Calculated basal-plane phonon-limited resistivity at 300 K, product of resistivity and mean free path, lattice parameter c and electron–phonon coupling constant of crystals with the hcp structure

For 7 crystals with the hcp structure, the basal-plane phonon-limited resistivity at 300 K, product of resistivity and mean free path, lattice parameter c and electron–phonon coupling constant were computed with r2SCAN, using the unnamed code. The results are given in the table.

\begin{tabular}{lrrrr}
\hline
crystal & basal-plane phonon-limited resistivity at 300 K (μΩ cm) & resistivity × mean free path (×10⁻¹⁶ Ω m²) & c (Å) & electron–phonon coupling λ \\
\hline
Ir & 10.7 & 3.9 & 4.42 & 0.6 \\
Zr & 44.7 & 14.6 & 5.17 & 0.5 \\
Os & 8.6 & 5.6 & 4.32 & 0.4 \\
Na & 2.9 & 14.3 & 6.17 & 0.2 \\
Sc & 85.1 & 9.1 & 5.19 & 0.6 \\
Rh & 10.8 & 3.7 & 4.35 & 0.5 \\
Hf & 27.7 & 14.1 & 5.04 & 0.4 \\
\hline
\end{tabular}

Zr has the largest product of resistivity and mean free path in the table (14.6 ×10⁻¹⁶ Ω m²), and Rh the smallest (3.7 ×10⁻¹⁶ Ω m²). Crystals with a larger lattice parameter c mostly have a larger product of resistivity and mean free path as well, though this is a tendency and not a strict rule.

Compare Ir with Os. Although Ir has the larger lattice parameter c (4.42 Å versus 4.32 Å), its product of resistivity and mean free path of 3.9 ×10⁻¹⁶ Ω m² is smaller than the 5.6 ×10⁻¹⁶ Ω m² of Os. Zr and Sc have nearly the same lattice parameter c (5.17 Å and 5.19 Å) but clearly different products of resistivity and mean free path: 14.6 ×10⁻¹⁶ Ω m² and 9.1 ×10⁻¹⁶ Ω m².